The distance to the site's neighbours, change in volume per atom and substitution energy given here for 11 point defects in crystals that contain hafnium are calculated values, obtained with MACE-MPA-0+D3(BJ) in MACE.

| crystal | crystal structure | defect | mean distance to neighbours (Å) | change in volume (%) | substitution energy (eV) |
|---|---|---|---|---|---|
| HfO2 | I4_1/amd | Pd-doped, −0.5% biaxial strain in the (001) plane, cell of 30 atoms | 2.0268 | −1.067 | 10.87 |
| BaSrZrHfO6 | P4/mmm | Sb-doped, cell of 40 atoms | 2.0200 | −1.127 | 5.62 |
| HfS2 | CdI2 type | Ga-doped, cell of 27 atoms | 2.5065 | −1.785 | 4.06 |
| HfTi3O8 | C222 | S-doped, cell of 36 atoms | 2.3352 | 1.911 | 4.01 |
| ZrHfTi2O8 | Cmm2 | Cl-doped, cell of 24 atoms | 2.4853 | 5.734 | 2.68 |
| HfSe2 | CdI2 type | As-doped, cell of 27 atoms | 2.6207 | −0.593 | 1.95 |
| ZrHf2Se6 | P-3m1 | P-doped, cell of 36 atoms | 2.5208 | −0.528 | 1.72 |
| Hf2Se3S | P3m1 | Zr-doped, cell of 24 atoms | 2.6813 | 0.211 | 0.07 |
| Hf4TeSe7 | Pm | S-doped, cell of 24 atoms | 2.5345 | −0.819 | −0.49 |
| HfSn2SeS5 | P3m1 | Br-doped, cell of 36 atoms | 2.8608 | 0.481 | −0.74 |
| HfPtSnSe6 | P3m1 | Ti-doped, cell of 36 atoms | 2.5695 | −2.967 | −2.10 |

Crystals with a higher substitution energy tend to have a smaller distance to the site's neighbours. One departure is seen for As-doped HfSe2, whose substitution energy of 1.95 eV is higher than the −0.49 eV of S-doped Hf4TeSe7, while its distance to the site's neighbours of 2.6207 Å is larger than the 2.5345 Å of S-doped Hf4TeSe7. The mean substitution energy is 0.07 eV among the 6 crystals that contain selenium and 5.45 eV among the others. Only neutral defects are considered, and the exchange of atoms is taken to be with the pure elements.